For 14 point defects in crystals that contain vanadium I computed the maximum shift of a host atom and outward shift of the neighbours with PBE in Quantum ESPRESSO 7.5, and the results are collected in the table below.

```
crystal,crystal structure,defect,max. shift of a host atom (Å),mean outward shift of neighbours (Å)
NbVMo2O10,P4mm,"O vacancy (next to 1 V), cell of 27 atoms",0.82,0.82
VInO4,P2/c,"V vacancy, cell of 23 atoms",0.44,0.30
Li3VO4,Pmn2_1,"O vacancy (site 3 of 3), cell of 31 atoms",0.21,0.21
TiVO4,Cmmm,"Ti vacancy, cell of 23 atoms",0.26,0.19
Hf2TiVO8,P2/m,"Hf vacancy, cell of 23 atoms",0.23,0.15
HfVO4,Cmmm,"Hf-on-V antisite, cell of 24 atoms",0.11,0.10
BiVO4,I4_1/amd,"Bi vacancy, cell of 35 atoms",0.22,0.09
Li2VZnO4,P-6m2,"Li vacancy, cell of 31 atoms",0.23,0.08
Ta2VO6,P4_2/mnm,"V-on-Ta antisite, cell of 36 atoms",0.14,0.03
VFeCoSi,F-43m,"Co-on-V antisite, cell of 32 atoms",0.02,0.02
Ta3VO10,Amm2,"Ta vacancy (site 3 of 3), cell of 27 atoms",0.27,0.00
ZrVSi,P4/nmm,"Si vacancy, cell of 23 atoms",0.03,-0.01
ScVSi2,Pmn2_1,"Si vacancy (next to 4 Sc, 2 Si and 3 V), cell of 31 atoms",0.15,-0.03
V6AlSb,Pm-3,"V-on-Sb antisite, cell of 32 atoms",0.10,-0.10
```

Of all the entries, the O vacancy in NbVMo2O10 shows the largest outward shift of the neighbours (0.82 Å) and the V-on-Sb antisite in V6AlSb the smallest (−0.10 Å). As a rough rule in this table, the maximum shift of a host atom is larger for crystals whose outward shift of the neighbours is larger, although not every pair follows it.

One pair that goes against the trend is the O vacancy in Li3VO4 and the Ta vacancy in Ta3VO10. The outward shift of the neighbours is 0.21 Å for the O vacancy in Li3VO4 and 0.00 Å for the Ta vacancy in Ta3VO10, while the maximum shift of a host atom is 0.21 Å and 0.27 Å, so the maximum shift of a host atom of the O vacancy in Li3VO4 is smaller despite its larger outward shift of the neighbours. The mean outward shift of the neighbours is 0.20 Å over the 10 crystals that contain oxygen and −0.03 Å over the others.